The maximum atomic spin moment and surface energy of films that contain chlorine

Here we collect 6 films that contain chlorine and list their maximum atomic spin moment and surface energy. All values were calculated with PBEsol, using Quantum ESPRESSO.

| crystal | crystal structure | film | max. spin moment of an atom (μB) | surface energy (J/m²) |
|---|---|---|---|---|
| KFeCl3(001) | Pnma | 14.2 Å | 3.419 | 0.250 |
| Na2MnCl4(010) | Pbam | 5.9 Å | 4.281 | 0.263 |
| K2MoCl6(111) | Fm-3m | 16.8 Å | 1.270 | 0.071 |
| Cs2TiPCl(11-20) | P-6m2 | 6.4 Å | 0.500 | 0.159 |
| CsCrCl3(100) | C2/m | 12.4 Å | 3.306 | 0.116 |
| MnZnCl2F2(100) | Cmmm | 13.6 Å | 3.923 | 0.208 |

The surface energy runs from 0.071 J/m² for K2MoCl6(111) up to 0.263 J/m² for Na2MnCl4(010). In most cases, going to a crystal with a higher surface energy also brings a larger maximum atomic spin moment. A counterexample is KFeCl3(001), which has a higher surface energy than MnZnCl2F2(100) (0.250 J/m² against 0.208 J/m²) and still a maximum atomic spin moment that is smaller (3.419 μB against 3.923 μB).